Results for point defects in crystals that contain germanium: density of states near the Fermi level and defect formation energy

This entry records density of states near the Fermi level and defect formation energy of 17 point defects in crystals that contain germanium. The values were calculated with r2SCAN, using VASP.

| crystal | crystal structure | defect | DOS within 0.4 eV of the Fermi level (states/eV per atom) | defect formation energy (eV) |
|---|---|---|---|---|
| SrNi2Ge | P6_3/mmc | Sr interstitial, cell of 33 atoms | 0.61 | 3.237 |
| Zr5TaGe4 | P4/m | Zr vacancy (4-fold site), cell of 29 atoms | 0.54 | 2.958 |
| Zr4Co7Ge6 | Im-3m | Co vacancy (6-fold site), cell of 33 atoms | 0.50 | 1.883 |
| TiSiGe | Fdd2 | Ti vacancy, cell of 35 atoms | 0.40 | 3.715 |
| TiNbGe4 | F222 | Nb vacancy, cell of 35 atoms | 0.36 | 2.720 |
| W3MoSi7Ge | Pm | Si vacancy (site 2 of 7), cell of 23 atoms | 0.35 | 2.711 |
| SiGe2Pb | P3m1 | Pb vacancy (next to 4 Ge), cell of 31 atoms | 0.26 | 1.139 |
| PdPtSiGe | Pmc2_1 | Pt interstitial, cell of 33 atoms | 0.26 | 1.177 |
| Cu3Ge | P6_3/mmc | Ge vacancy, cell of 23 atoms | 0.25 | 0.989 |
| Pt2SiGe | P2_1/m | N interstitial, cell of 33 atoms | 0.24 | 1.847 |
| ScAuGe | P6_3mc | Au-on-Sc antisite, cell of 36 atoms | 0.21 | 3.196 |
| Ge5Sn | P3m1 | Ge vacancy (site 5 of 5), cell of 23 atoms | 0.21 | 1.607 |
| Si2GeSn | P3m1 | Sn vacancy, cell of 35 atoms | 0.18 | 2.962 |
| Ge2Sn | P3m1 | F interstitial, cell of 25 atoms | 0.13 | −2.097 |
| Si4GeSn2C5 | Pm | Li interstitial, cell of 25 atoms | 0.10 | −0.208 |
| Si4GeC3 | Pm | Si-on-Ge antisite, cell of 32 atoms | 0.09 | −0.296 |
| Ge7Sn | R3m | Sn-on-Ge antisite (site 6 of 7), cell of 32 atoms | 0.05 | 0.248 |

In defect formation energy, the table spanned −2.097 eV (the F interstitial in Ge2Sn) to 3.715 eV (the Ti vacancy in TiSiGe). In most pairs of crystals, the one with the higher defect formation energy also had the higher density of states near the Fermi level.

The comparison of the Sn vacancy in Si2GeSn with the Pb vacancy in SiGe2Pb ran the other way. With 2.962 eV against 1.139 eV, the Sn vacancy in Si2GeSn had the higher defect formation energy, yet its density of states near the Fermi level of 0.18 states/eV per atom was lower than the 0.26 states/eV per atom of the Pb vacancy in SiGe2Pb. Although the Sr interstitial in SrNi2Ge and the Au-on-Sc antisite in ScAuGe were close in defect formation energy (3.237 eV, 3.196 eV), their density of states near the Fermi level was not: 0.61 states/eV per atom for the Sr interstitial in SrNi2Ge, 0.21 states/eV per atom for the Au-on-Sc antisite in ScAuGe. A mean defect formation energy of 0.502 eV was found for the 5 crystals that contain tin, and of 2.106 eV for the others.

The energies listed are for neutral defects, where atoms were exchanged with the pure elements.